Crystals that contain antimony: calculated effective electron mass, effective hole mass and band gap

For 7 crystals that contain antimony, the table gives the effective electron mass, effective hole mass and band gap as we calculate them with LDA, using GPAW 26.7.0. These calculations start from structures that we relax beforehand with PBE+D3(BJ). We take the mean atomic mass from the formula, not from the calculations. Band gaps from LDA are usually smaller than measured ones.

```
crystal     structure  electron mass (mₑ)  hole mass (mₑ)  mean atomic mass (u)  band gap (eV)
BiSbI6           P312                0.32           0.962                136.52          1.762
SbAsSeSI2          Pm                0.27           0.959                 93.59          1.111
Sb8Se3S9           Pm                0.39           0.868                 74.98          0.914
Sb4Se3S3       Pmn2_1                0.48           1.314                 82.01          0.867
Sb4Se5S        Pmn2_1                0.37           0.867                 91.40          0.750
Sb8Te4SeS7         Pm                0.24           0.522                 89.39          0.421
Sb8Te5S7           Pm                0.27           0.411                 91.83          0.364
```

The effective hole mass ranges from 0.411 mₑ for Sb8Te5S7 to 1.314 mₑ for Sb4Se3S3. Crystals with a larger effective hole mass mostly have a larger band gap as well. Sb4Se3S3 and SbAsSeSI2 go against this tendency: Sb4Se3S3 has the larger effective hole mass (1.314 mₑ against 0.959 mₑ), yet its band gap is smaller, 0.867 eV against 1.111 eV. BiSbI6 and SbAsSeSI2 have nearly the same effective hole mass (0.962 mₑ and 0.959 mₑ), but clearly different values of band gap: 1.762 eV and 1.111 eV.